Calculated values of the ionisation energy, electron affinity and minimum direct gap are presented for 8 films with (010) faces. The calculations were carried out with VASP at the RPBE level. Prior to these calculations, all structures were relaxed using PBEsol.

```
crystal        crystal structure             film  ionisation energy (eV)  electron affinity (eV)  minimum direct gap (eV)
Ge2SeS(010)                   Cm            9.6 Å                    4.52                    3.92                      0.8
Sc3In2N5(010)               Immm            6.9 Å                    3.81                    2.90                      0.9
SiGe(010)                   Imm2  6.5 Å, H-capped                    4.57                    3.70                      1.2
HfO2(010)                 P2_1/c            5.2 Å                    3.69                    1.89                      1.8
ZnCdF4(010)                 Cmmm           14.0 Å                    7.87                    5.00                      2.9
CaH2(010)                   Pnma            3.5 Å                    5.03                    1.55                      3.6
YTaO4(010)                P2_1/c            4.9 Å                    7.48                    3.02                      4.5
PbF2(010)                   Pnma            3.9 Å                    6.66                    2.10                      4.6
```

A larger minimum direct gap is, for the most part, accompanied by a higher ionisation energy. Comparing HfO2(010) with Ge2SeS(010) illustrates a departure from the trend. With a minimum direct gap of 1.8 eV against 0.8 eV, HfO2(010) might be expected to follow the pattern, yet its ionisation energy of 3.69 eV is lower than the 4.52 eV found for Ge2SeS(010).